Below are the volume per atom and density of 6 crystals of four elements. They come from PBEsol0 calculations in the unnamed code. The column for mean atomic mass is derived from the formula rather than calculated.

| crystal | structure | volume per atom (Å³) | density (g/cm³) | mean atomic mass (u) |
|---|---|---|---|---|
| Ga2In2Sb3As | Pmm2 | 29.215 | 5.7 | 101 |
| In2CuSbSe2 | I-4m2 | 27.007 | 5.9 | 95 |
| In2CuAsSe2 | I-4m2 | 25.087 | 5.8 | 88 |
| Ga2In2AsP3 | Pmm2 | 22.912 | 4.9 | 67 |
| ZnCu2GeSe4 | I-42m | 21.256 | 5.7 | 73 |
| HfZn2SnO6 | R3 | 11.198 | 7.8 | 52 |

The volume per atom is largest for Ga2In2Sb3As, at 29.215 Å³, and smallest for HfZn2SnO6, at 11.198 Å³. The mean atomic mass largely follows the volume per atom. Crystals with a larger volume per atom mostly show a higher mean atomic mass.

Ga2In2AsP3 and ZnCu2GeSe4 go against this trend. The volume per atom of Ga2In2AsP3 is larger (22.912 Å³ against 21.256 Å³). Yet its mean atomic mass is lower: 67 u against 73 u. The 3 crystals that contain arsenic have a mean volume per atom of 25.738 Å³. The others have a mean of 19.820 Å³.